### Results for crystals that contain phosphorus: minimum direct gaps

We calculated the minimum direct gaps of 9 crystals that contain phosphorus with LDA, running GPAW with local orbitals, and the values are set out in the table below. All structures used here had first been relaxed with r2SCAN. The mean atomic mass listed in the table followed from the formula alone, not from the calculations.

| crystal | minimum direct gap (eV) | mean atomic mass (u) |
|---|---|---|
| ZnCdGe2P4 (I-4) | 0.9 | 56 |
| Al5As2P3 (C2) | 1.8 | 38 |
| GaInP2 (R3m) | 0.5 | 62 |
| AlGa2P3 (P3m1) | 1.8 | 43 |
| CdSiP2 (I-42d) | 1.3 | 51 |
| GaP (zinc blende) | 1.7 | 50 |
| MgGeP2 (I-42d) | 1.4 | 40 |
| BeSnP2 (I-42d) | 1.0 | 47 |
| Ba2TlPCl2 (P-6m2) | 0.5 | 97 |

Crystals with a higher mean atomic mass tended to have a smaller minimum direct gap. An exception was found in AlGa2P3 and MgGeP2. Although the mean atomic mass was higher for AlGa2P3 (43 u) than for MgGeP2 (40 u), the minimum direct gap of AlGa2P3 was larger: 1.8 eV against 1.4 eV.